# Calculated density of states near the Fermi level, change in volume per atom and distance to the site's neighbours of point defects in crystals that contain titanium

Listed here are 9 point defects in crystals that contain titanium with their density of states near the Fermi level, change in volume per atom and distance to the site's neighbours, calculated at the r2SCAN+SOC level using the unnamed plane-wave code.

```
crystal    crystal structure                      defect  DOS within 0.4 eV of the Fermi level (states/eV per atom)  change in volume (%)  mean distance to neighbours (Å)
Ti4Co7Ge6              Im-3m                    16.7% Sb                                                       0.86                   3.4                             2.50
Ti3Pd5                P4/mmm  Zr-doped, cell of 32 atoms                                                       0.68                   1.2                             2.97
Ti3In               P6_3/mmc  Hf-doped, cell of 24 atoms                                                       1.11                   1.2                             2.98
TiPd3               P6_3/mmc                    8.33% Au                                                       0.62                   1.2                             2.78
TiAl3                 I4/mmm                    4.17% Hg                                                       0.39                   1.0                             2.82
Ti4AlRu5              P4/mmm                       5% Hf                                                       0.26                   0.7                             2.86
TiS                NiAs type                    4.17% Se                                                       0.61                   0.6                             2.55
TiCr2            cubic Laves   V-doped, cell of 24 atoms                                                       0.57                  -0.9                             2.84
Ti2InN              P6_3/mmc  Ga-doped, cell of 32 atoms                                                       0.49                  -1.2                             2.99
```

As a tendency, the change in volume per atom and the density of states near the Fermi level rise together: the crystals whose change in volume per atom is larger are mostly those whose density of states near the Fermi level is higher. The tendency does not hold for TiAl3 with 4.17% Hg and TiS with 4.17% Se. The change in volume per atom is 1.0 % for TiAl3 with 4.17% Hg and 0.6 % for TiS with 4.17% Se, so it is larger for TiAl3 with 4.17% Hg, whereas the density of states near the Fermi level of TiAl3 with 4.17% Hg (0.39 states/eV per atom) is lower than that of TiS with 4.17% Se (0.61 states/eV per atom). Ti4AlRu5 with 5% Hf and V-doped TiCr2 form another exception. In my results the change in volume per atom of Ti4AlRu5 with 5% Hf is 0.7 % and that of V-doped TiCr2 is -0.9 %, making it the larger change in volume per atom of the two. The density of states near the Fermi level of Ti4AlRu5 with 5% Hf, however, is 0.26 states/eV per atom, which is lower than the 0.57 states/eV per atom found for V-doped TiCr2. Hf-doped Ti3In has the highest density of states near the Fermi level in the table, at 1.11 states/eV per atom, while Ti4AlRu5 with 5% Hf has the lowest, at 0.26 states/eV per atom.